**Table of degree of spin polarisation near the Fermi level, Drude plasma energy and product of resistivity and mean free path for crystals that contain platinum**

The table below lists the degree of spin polarisation near the Fermi level, Drude plasma energy and product of resistivity and mean free path of 16 crystals that contain platinum, which we calculate with PBE in VASP.

```
crystal      structure  degree of spin polarisation (%)  Drude plasma energy (eV)  resistivity × mean free path (×10⁻¹⁶ Ω m²)
TiCoPtMo         F-43m                               32                       3.9                                       9.400
AlCoCuPt          P4mm                               43                       4.4                                      10.978
Mn2PdPt           P4mm                               41                       4.6                                       8.954
NiPt          I4_1/amd                               56                       5.2                                       7.398
MnPtSn    half-Heusler                               25                       5.6                                      10.764
Fe2NiPt           P3m1                               65                       5.8                                       7.651
MnPt            P4/mmm                               17                       5.8                                      11.737
NiAgPt2         P4/mmm                               27                       5.9                                       8.114
Ni2Pt             Immm                               72                       6.2                                       5.368
Ni2PdPt         P4/mmm                               67                       6.3                                       5.674
FeNiPt            P3m1                               59                       6.4                                       6.805
CoNi2Pt           R-3m                               72                       6.4                                       5.914
Co2PdPt         P4/mmm                               72                       6.5                                       6.695
Co2NiPt         P4/mmm                               68                       6.5                                       6.444
CoPdPt            P3m1                               66                       6.6                                       6.376
Ni2Pt           I4/mmm                               70                       6.7                                       4.989
```

On average, the degree of spin polarisation near the Fermi level comes to 28 % for the 3 crystals that contain manganese and to 59 % for the rest. In most cases, a larger product of resistivity and mean free path goes together with a lower degree of spin polarisation near the Fermi level. One departure is seen for Co2PdPt, whose product of resistivity and mean free path of 6.695 ×10⁻¹⁶ Ω m² is larger than the 5.674 ×10⁻¹⁶ Ω m² of Ni2PdPt, while its degree of spin polarisation near the Fermi level of 72 % is higher than the 67 % of Ni2PdPt.